The 7 point defects in crystals that contain indium in the table below were treated with r2SCAN in VASP, and their calculated outward shift of the neighbours, maximum shift of a host atom and defect formation energy are listed.

| crystal | crystal structure | defect | mean outward shift of neighbours (Å) | max. shift of a host atom (Å) | defect formation energy (eV) |
|---|---|---|---|---|---|
| Al2InBP4 | P3m1 | Al vacancy (site 2 of 2), cell of 31 atoms | 0.0 | 0.229 | 4.25 |
| In2CdSe4 | P-42m | In-on-Cd antisite, cell of 28 atoms | 0.0 | 0.041 | 0.92 |
| GaInAs2 | Cm | As vacancy (site 2 of 6), cell of 23 atoms | −0.1 | 0.883 | 2.89 |
| GaIn2P3 | Imm2 | In-on-Ga antisite, cell of 30 atoms | 0.1 | 0.154 | 0.29 |
| Al5InSb3As3 | P3m1 | Al-on-Sb antisite (site 1 of 3), cell of 36 atoms | −0.1 | 0.110 | 2.72 |
| In2SbP | P3m1 | Sb-on-P antisite, cell of 36 atoms | 0.2 | 0.239 | 0.10 |
| GaIn2Te3 | P-3m1 | In vacancy, cell of 23 atoms | 0.1 | 0.169 | 0.32 |

The outward shift of the neighbours broadly decreases as the defect formation energy increases across the table. The comparison of the Al vacancy in Al2InBP4 with the Al-on-Sb antisite in Al5InSb3As3 runs counter to this trend. Although the Al vacancy in Al2InBP4 has the higher defect formation energy of the two (4.25 eV against 2.72 eV), its outward shift of the neighbours is larger (0.0 Å against −0.1 Å). The highest defect formation energy in the table is that of the Al vacancy in Al2InBP4 (4.25 eV), and the lowest is that of the Sb-on-P antisite in In2SbP (0.10 eV). In each case the defect carries no charge, and the energy is referenced to exchange of atoms with the pure elements.